Comparing crystals of space group Pmma that contain nitrogen by lattice parameter b, volume per atom and formation energy

Here we collect 13 crystals of space group Pmma that contain nitrogen and their lattice parameter b, volume per atom and formation energy. Every value was calculated with MACE-MPA-0, using MACE.

| crystal | b (Å) | volume per atom (Å³) | formation energy (eV/atom) |
|---|---|---|---|
| Mn2Fe2N | 3.74 | 10.421 | -0.1351 |
| AlMoN2 | 2.84 | 9.586 | -0.5927 |
| VMoN2 | 2.81 | 9.469 | -0.6455 |
| NbMoN2 | 2.90 | 10.504 | -0.6606 |
| NbVN2 | 2.93 | 9.761 | -0.9713 |
| LaGeNO2 | 3.87 | 11.965 | -1.8812 |
| LuZrNO2 | 3.86 | 14.137 | -2.3671 |
| YZrNO2 | 3.93 | 14.250 | -2.4953 |
| LuHfNO2 | 3.81 | 13.426 | -2.5253 |
| YHfNO2 | 3.87 | 13.677 | -2.6484 |
| LaZrNO2 | 4.02 | 14.668 | -2.7074 |
| LaTiNO2 | 3.88 | 12.482 | -2.7904 |
| LaHfNO2 | 3.99 | 14.111 | -2.8498 |

There is a rough trend that the lattice parameter b is larger where the volume per atom is larger. LuZrNO2 and LaTiNO2 go the other way. Although the volume per atom of LuZrNO2 (14.137 Å³) is larger than that of LaTiNO2 (12.482 Å³), the lattice parameter b of LuZrNO2 (3.86 Å) is smaller than that of LaTiNO2 (3.88 Å). We see this again for LuHfNO2 compared with LaGeNO2: the volume per atom is 13.426 Å³ for LuHfNO2 and 11.965 Å³ for LaGeNO2, so LuHfNO2 has the larger volume per atom, but the lattice parameter b of LuHfNO2 is smaller at 3.81 Å versus 3.87 Å. Averaged over the 3 crystals that contain molybdenum, the lattice parameter b is 2.85 Å. For the rest it is 3.79 Å. The lattice parameter b shows no steady trend as we step down the group: LaTiNO2 3.88 Å, LaZrNO2 4.02 Å, LaHfNO2 3.99 Å.